This table gives the distance to the site's neighbours and change in volume per atom for 7 point defects in crystals that contain bismuth. The values come from calculations with PET-MAD-S 1.6, done in UPET 0.3.1.

```json
[
  {"crystal": "Ca4InBi", "crystal structure": "P4mm", "defect": "Hf-doped, cell of 24 atoms", "mean distance to neighbours (Å)": 3.66, "change in volume (%)": -3.620},
  {"crystal": "ThBi", "crystal structure": "Imma", "defect": "Ge-doped, cell of 32 atoms", "mean distance to neighbours (Å)": 3.44, "change in volume (%)": -1.024},
  {"crystal": "CsBi2", "crystal structure": "cubic Laves", "defect": "6.25% Sb", "mean distance to neighbours (Å)": 3.39, "change in volume (%)": -0.672},
  {"crystal": "Pb2Bi2Te5", "crystal structure": "Cm", "defect": "Sn-doped, cell of 36 atoms", "mean distance to neighbours (Å)": 3.17, "change in volume (%)": -0.446},
  {"crystal": "InAg2BiS4", "crystal structure": "Pmn2_1", "defect": "6.25% Cl", "mean distance to neighbours (Å)": 2.84, "change in volume (%)": -0.371},
  {"crystal": "PtBi", "crystal structure": "NiAs type", "defect": "25% Sn", "mean distance to neighbours (Å)": 2.83, "change in volume (%)": -3.026},
  {"crystal": "AlGaBiSb", "crystal structure": "P3m1", "defect": "25% Si, +0.75% biaxial strain in the (0001) plane", "mean distance to neighbours (Å)": 2.50, "change in volume (%)": -2.228}
]
```

In this table, the distance to the site's neighbours and the change in volume per atom show no clear relation. InAg2BiS4 with 6.25% Cl and PtBi with 25% Sn have nearly the same distance to the site's neighbours, 2.84 Å and 2.83 Å. Their change in volume per atom differs clearly, -0.371 % against -3.026 %.